# Density and volume per atom across crystals that contain oxygen

For 10 crystals that contain oxygen, the density and volume per atom were calculated with PBE. The calculations were run in the unnamed plane-wave code, and the results are collected in the table below. The mean atomic mass is not a calculated result. It follows directly from the chemical formula.

```
crystal	density (g/cm³)	mean atomic mass (u)	volume per atom (Å³)
MgO5 (P6/mmm)	3.0	17.4	9.6
TiO2 (P4_2/mnm)	4.1	26.6	10.8
SnO2 (fluorite)	7.4	50.2	11.3
Sr2SO (R-3m)	4.2	55.8	22.3
Ti2BiO3 (P-3m1)	5.7	58.8	17.1
GeSn2O3 (P2_1/m)	5.4	59.7	18.4
Hg4S3O (P-43m)	7.7	114.3	24.6
La4HfO (F-43m)	5.5	125.0	37.4
Ir3O (P6_3/mmc)	18.1	148.2	13.6
Ta2Bi2O (P-3m1)	11.8	159.2	22.4
```

Where the volume per atom is larger, the mean atomic mass is mostly higher too. Sr2SO and Ir3O run against this tendency. Sr2SO has the larger volume per atom (22.3 Å³ against 13.6 Å³), yet its mean atomic mass is lower (55.8 u against 148.2 u).

Sr2SO and Ta2Bi2O have nearly the same volume per atom, at 22.3 Å³ and 22.4 Å³. Their mean atomic masses, however, differ clearly: 55.8 u and 159.2 u. The volume per atom ranges from 9.6 Å³ for MgO5 to 37.4 Å³ for La4HfO.